## Crystals that contain sodium and their calculated density and volume per atom

Calculations with GPAW 26.7.0 at the PBE level supply the density and volume per atom of the 13 crystals that contain sodium assembled in the table. The column of mean atomic masses derives from the formulas and not from the calculations.

```
crystal	mean atomic mass (u)	density (g/cm³)	volume per atom (Å³)
NaTl (I4_1/amd)	113.69	6.761	27.9
NaTl (Cmmm)	113.69	6.552	28.8
NaSbO3 (P4/mbm)	38.55	5.369	11.9
NaZnGe (P4/nmm)	53.67	4.261	20.9
NaGeN (P6_3mc)	36.54	4.151	14.6
Na3AsSe4 (P-42_1c)	57.47	3.703	25.8
Cs2NaAuCl6 (I4/mmm)	69.85	3.553	32.6
NaCuH2O2 (Pccm)	20.09	3.401	9.8
NaMgGe (P4/nmm)	39.98	2.748	24.2
Na4AsI (I4/mmm)	48.96	2.523	32.2
Na5ICl4 (P4/mmm)	38.36	2.414	26.4
Na2GeS3 (Cmc2_1)	35.80	2.306	25.8
NaPH6 (R-3m)	7.50	1.419	8.8
```

NaPH6 has the lowest density in the table, 1.419 g/cm³, whereas that of NaTl (I4_1/amd), 6.761 g/cm³, is the highest. Taken together, the entries show the mean atomic mass growing with the density in most cases, so that a higher density mostly goes with a higher mean atomic mass.

One departure from the trend concerns NaSbO3 and Cs2NaAuCl6. Although the density of NaSbO3 is higher, at 5.369 g/cm³ compared with 3.553 g/cm³, its mean atomic mass is lower, 38.55 u against 69.85 u. The atoms of Cs2NaAuCl6 are heavier on average than those of NaSbO3, yet Cs2NaAuCl6 is the less dense crystal. The explanation lies in the volume per atom, which is 32.6 Å³ for Cs2NaAuCl6 and only 11.9 Å³ for NaSbO3.